# Electron affinity and band gap of selected films with (010) faces

Below are 12 films with (010) faces with their electron affinity and band gap. The values come from PBEsol calculations in GPAW 26.7.0.

| crystal | crystal structure | film | electron affinity (eV) | band gap (eV) |
|---|---|---|---|---|
| SrF2(010) | Pnma | 7.5 Å | 1.11 | 6.179 |
| CaCl2(010) | Pnnm | 12.8 Å | 2.56 | 5.275 |
| TiO2(010) | Pnma | 3.7 Å | 4.29 | 3.559 |
| LaTaO4(010) | Cmc2_1 | 7.3 Å | 3.26 | 3.202 |
| MgSiN2(010) | Pna2_1 | 16.2 Å | 2.46 | 3.085 |
| Sc2S3(010) | C2/m | 5.5 Å | 3.89 | 1.408 |
| InAlN2(010) | Pmc2_1 | 11.5 Å | 4.23 | 1.020 |
| GeSnS2(010) | Cm | 7.8 Å | 3.86 | 0.815 |
| Ga5InAs6(010) | Cm | 18.2 Å | 4.21 | 0.697 |
| Al6SbAsP4(010) | Cm | 11.9 Å | 4.55 | 0.558 |
| Ge3Sn2Te3Se2(010) | Cm | 8.3 Å | 4.04 | 0.512 |
| Cu2GeS3(010) | Cc | 16.7 Å | 4.66 | 0.414 |

Crystals with a larger electron affinity mostly have a smaller band gap. Compare TiO2(010) with GeSnS2(010): the electron affinity is 4.29 eV and 3.86 eV respectively, so TiO2(010) has the larger electron affinity, yet its band gap is larger (3.559 eV against 0.815 eV). At 4.66 eV, the electron affinity of Cu2GeS3(010) is the largest in the table. That of SrF2(010), 1.11 eV, is the smallest.